**Crystals that contain thallium: net spin moments per atom**

For 6 crystals that contain thallium, the net spin moments per atom were calculated with PBE using CP2K 2026.2, and the results are collected in the table below. The crystal structures used in these calculations had previously been relaxed with PBEsol. It should be kept in mind that the mean atomic mass follows from the formula and is therefore not an outcome of the calculations.

| crystal | structure | net moment per atom (μB) | mean atomic mass (u) |
|---|---|---|---|
| Tl2FeGeTe4 | I-42m | 0.00 | 131.0 |
| MnTl2GeTe4 | I-42m | 0.00 | 130.8 |
| TlFe2 | Cmmm | 0.00 | 105.4 |
| Tl2OsBr3Cl3 | Fmm2 | 0.22 | 105.0 |
| NbMnTlCo | F-43m | 0.87 | 102.8 |
| KVTl2F6 | Fm-3m | 0.20 | 61.3 |

As a general tendency, rather than a rule, the crystals with a higher mean atomic mass are those with a smaller net spin moment per atom. Tl2OsBr3Cl3 departs from this tendency: its mean atomic mass is higher than that of KVTl2F6 (105.0 u against 61.3 u), yet its net spin moment per atom is larger (0.22 μB against 0.20 μB).